For 9 single layers, the table gives the electron affinity, ionisation energy and band gap as calculated with optB88-vdW in SIESTA. Structures come from an earlier relaxation with PBEsol.

| crystal | electron affinity (eV) | ionisation energy (eV) | band gap (eV) |
|---|---|---|---|
| ZrSnS4 | 6.4 | 6.56 | 0.193 |
| HfSnS4 | 6.3 | 6.57 | 0.227 |
| ZrHfSe4 | 5.3 | 5.81 | 0.498 |
| ZrHfS4 | 5.4 | 6.51 | 1.067 |
| WMoTe4 | 3.8 | 4.94 | 1.168 |
| CdGeBr6 | 5.5 | 6.98 | 1.502 |
| CdGeBr4Cl2 | 5.4 | 7.13 | 1.767 |
| CdGeBr2Cl4 | 5.3 | 7.40 | 2.138 |
| CdGeCl6 | 5.2 | 7.78 | 2.603 |

- The largest band gap belongs to CdGeCl6 at 2.603 eV, the smallest band gap to ZrSnS4 at 0.193 eV.
- In most cases, a crystal with a larger band gap also has a higher ionisation energy.
- WMoTe4 and ZrSnS4 are an exception. With 1.168 eV against 0.193 eV, WMoTe4 has the larger band gap, yet its ionisation energy of 4.94 eV is lower than the 6.56 eV of ZrSnS4.
- Likewise, ZrHfS4 has a larger band gap than HfSnS4 (1.067 eV against 0.227 eV), yet its ionisation energy is lower, at 6.51 eV against 6.57 eV.
- Crystals that contain chlorine (3 in the table) average 2.169 eV in band gap, the rest 0.776 eV.